For 17 crystals of space group Pmm2, the volume per atom and minimum optical phonon frequency given below were computed with SevenNet at the SevenNet-l3i5 level.

| crystal | volume per atom (Å³) | min. optical phonon at Γ (cm⁻¹) |
|---|---|---|
| AlGaIn2Sb4 | 33.2 | 36.39 |
| AlBiAsP | 28.2 | 11.86 |
| AlInSbP | 28.1 | 77.40 |
| Ga2Sb2P3Cl3 | 24.0 | −139.16 |
| MnBeSeS | 20.0 | 102.31 |
| CuAg2Sb | 18.5 | 26.99 |
| Ba2NbBiO6 | 18.4 | −150.75 |
| Fe4TeSe3 | 16.3 | −56.98 |
| CuPtW2 | 14.9 | 31.21 |
| WMoO6 | 14.6 | −179.50 |
| W3TeO12 | 14.4 | −82.09 |
| Al4NiPt2Ir | 14.0 | −25.17 |
| HfTiPb2O6 | 13.9 | −70.60 |
| Sr2TiSnO6 | 13.2 | −141.03 |
| FeNi2Pt | 12.5 | 56.57 |
| AlGaCu6 | 12.5 | 84.55 |
| CoNiSiGe | 12.3 | 53.48 |

A comparison of the minimum optical phonon frequency with the volume per atom yields no discernible pattern across this set.

Negative entries in the table of phonon frequencies correspond to imaginary frequencies. Their presence shows that the structure, as given, is unstable.